## Formation energy, volume per atom and Fermi velocity for crystals that contain silver

This table holds calculated formation energy, volume per atom and Fermi velocity for 8 crystals that contain silver. The calculations used LDA as implemented in Quantum ESPRESSO. The column of mean atomic mass comes from the chemical formula alone.

\begin{tabular}{lrrrrr}
\hline
crystal & structure & formation energy (eV/atom) & volume per atom (Å³) & mean Fermi velocity (×10⁵ m/s) & mean atomic mass (u) \\
\hline
GaAgO2 & P3m1 & -1.1407 & 12.678 & 1.3 & 52.40 \\
MnNiAg2 & P4/mmm & 0.3952 & 13.928 & 3.8 & 82.34 \\
ZnAg & CsCl type & -0.0705 & 14.483 & 14.3 & 86.62 \\
AlAg & R-3m & -0.0910 & 15.723 & 9.7 & 67.43 \\
AlAg & P-3m1 & -0.0485 & 15.823 & 8.5 & 67.43 \\
TiInAg2 & Heusler & -0.0790 & 16.893 & 3.9 & 94.61 \\
CdAg2Pb & Heusler & 0.1081 & 19.854 & 11.8 & 133.84 \\
AgSbTe2 & R-3m & -0.0684 & 26.261 & 8.1 & 121.21 \\
\hline
\end{tabular}

A higher mean atomic mass mostly goes with a larger volume per atom in this table. ZnAg runs against this: its mean atomic mass is higher than that of AlAg (P-3m1) (86.62 u against 67.43 u), yet its volume per atom is smaller (14.483 Å³ against 15.823 Å³). For AgSbTe2 the volume per atom is 26.261 Å³, the largest volume per atom listed. For GaAgO2 it is 12.678 Å³, the smallest volume per atom listed.